Density of states near the Fermi level and work function of films with (100) faces

Entries: 9 films with (100) faces. For each, density of states near the Fermi level and work function as calculated with LDA (GPAW). Crystal structures were relaxed with PBE before these calculations.

| crystal | crystal structure | film | DOS within 0.2 eV of the Fermi level (states/eV per atom) | work function (eV) |
|---|---|---|---|---|
| AuPd(100) | P4/nmm | 4.3 Å | 1.1 | 5.337 |
| Cu2As(100) | P4/nmm | 9.6 Å | 0.3 | 5.081 |
| Pt2SiGe(100) | Pmn2_1 | 3.7 Å | 0.5 | 4.992 |
| CaCo2As2(100) | I4/mmm | 8.0 Å | 0.7 | 4.477 |
| NbSiAs(100) | P4/nmm | 8.8 Å | 0.5 | 4.757 |
| SrZnPdSi2(100) | I-4m2 | 6.4 Å | 0.4 | 4.059 |
| HfW(100) | Cmmm | 8.3 Å | 1.2 | 3.865 |
| NiGe(100) | Pnma | 5.4 Å | 0.7 | 4.710 |
| InBi(100) | – | 10 Å, Bi at the surface | 0.4 | 4.178 |

The largest work function belongs to AuPd(100) (5.337 eV) and the smallest to HfW(100) (3.865 eV). Work function and density of states near the Fermi level show no consistent trend here.